Calculations with PBEsol in VASP 6.6.1 gave refractive index, Debye temperature, shear modulus and band gap for 13 crystals that contain lithium, as tabulated below.

```
crystal,structure,long-wavelength refractive index,elastic Debye temperature (K),shear modulus (GPa),band gap (eV)
KLi2Sb,Heusler,2.9,262,16.1,1.45
LiInS2,I4_1/amd,2.8,368,36.3,0.92
Li9PN2,R-3m,2.4,588,22.2,0.95
RbLiTa2O6,Fm-3m,2.4,584,122.5,2.13
Li2TiO3,Immm,2.3,841,97.4,2.11
BaLi2Ta2O7,I4/mmm,2.2,484,81.7,2.15
Li4ZrTiO6,C2,2.2,700,77.9,2.95
LiI,rock salt,2.1,209,15.2,4.31
NaLi3I4,Pm-3m,2.0,192,12.8,4.04
CsLiS,P6_3/mmc,2.0,245,17.5,2.30
Li4H3Cl,Pm-3m,1.9,731,30.6,3.89
RbLi3I4,Pm-3m,1.9,157,8.8,3.32
Li6PIO5,F-43m,1.8,502,36.6,5.23
```

Shear modulus is highest for RbLiTa2O6 (122.5 GPa) and lowest for RbLi3I4 (8.8 GPa). Shear modulus and Debye temperature tend to rise together: where shear modulus is higher, Debye temperature is usually higher. An exception: BaLi2Ta2O7 has a shear modulus of 81.7 GPa against 30.6 GPa for Li4H3Cl, so the higher value, but a Debye temperature of 484 K against 731 K, which is lower. LiInS2 and Li9PN2 also break the tendency. LiInS2 has the higher shear modulus of the two, 36.3 GPa against 22.2 GPa, but its Debye temperature of 368 K is lower than the 588 K of Li9PN2. The 5 crystals that contain oxygen have a mean shear modulus of 83.2 GPa. The others average 19.9 GPa.